**Elastic constant C11, volume per atom, density and Debye temperature of crystals that contain aluminium**

Below are the elastic constant C11, volume per atom, density and Debye temperature for 10 crystals that contain aluminium, calculated with PBEsol as implemented in VASP 6.6.1.

\begin{tabular}{lrrrrr}
\hline
crystal & structure & C11 (GPa) & volume per atom (Å³) & density (g/cm³) & elastic Debye temperature (K) \\
\hline
ZnAlAu & half-Heusler & 122 & 17.921 & 8.94 & 178.98 \\
BaAlSn & P-6m2 & 96 & 31.207 & 5.02 & 255.84 \\
Al3GaSb2As2 & R3m & 105 & 26.032 & 4.34 & 302.67 \\
AlB4Sb4N & R3m & 216 & 16.687 & 5.68 & 454.99 \\
AlPtMo6 & Pm-3 & 515 & 15.084 & 10.98 & 461.01 \\
LaTiAlPbO6 & F-43m & 320 & 11.376 & 7.55 & 563.48 \\
TiAlFeCo & F-43m & 388 & 11.792 & 6.68 & 648.43 \\
Ca2TaAlO6 & Fm-3m & 350 & 11.270 & 5.66 & 649.74 \\
YAlO3 & cubic perovskite & 405 & 9.939 & 5.48 & 797.12 \\
Al2O3 & R-3c & 470 & 8.564 & 3.95 & 1008.31 \\
\hline
\end{tabular}

Al2O3 has the highest Debye temperature in the table at 1008.31 K, while ZnAlAu has the lowest at 178.98 K. There is a general tendency for the Debye temperature to be lower where the volume per atom is larger, with some exceptions. This does not hold for BaAlSn and ZnAlAu: the volume per atom of BaAlSn is larger (31.207 Å³ compared with 17.921 Å³), but its Debye temperature is higher, 255.84 K against 178.98 K. Taking only the 4 crystals that contain oxygen, the average Debye temperature is 754.66 K, compared with 383.65 K for those that do not.